Below are shear modulus and transverse speed of sound for 10 crystals that contain oxygen. These are calculated values, obtained with PBEsol in Quantum ESPRESSO 7.5.

```
crystal    structure  shear modulus (GPa)  transverse speed of sound (km/s)
TiO2          P2_1/c                  103                             4.708
AlInCu2O4      P-3m1                   50                             2.900
SiO2        P4_32_12                   39                             4.178
GeO2        I4_1/amd                   90                             4.039
Na2TaNbO6     P4/mmm                  113                             4.476
MgCuO2         P-4m2                   42                             2.986
AlGaCu2O4      P-3m1                   72                             3.534
SrO        rock salt                   60                             3.416
NaTi2BiO6       P4mm                   35                             2.471
MgCdGe2O6         R3                   74                             3.528
```

Na2TaNbO6 and NaTi2BiO6 mark the two ends of the shear modulus range. The value is 113 GPa for Na2TaNbO6 and 35 GPa for NaTi2BiO6. Where the transverse speed of sound is higher, the shear modulus is mostly higher too. The tendency does not hold for SiO2 and SrO. Here SiO2 has the higher transverse speed of sound, 4.178 km/s against 3.416 km/s, but a lower shear modulus, 39 GPa against 60 GPa.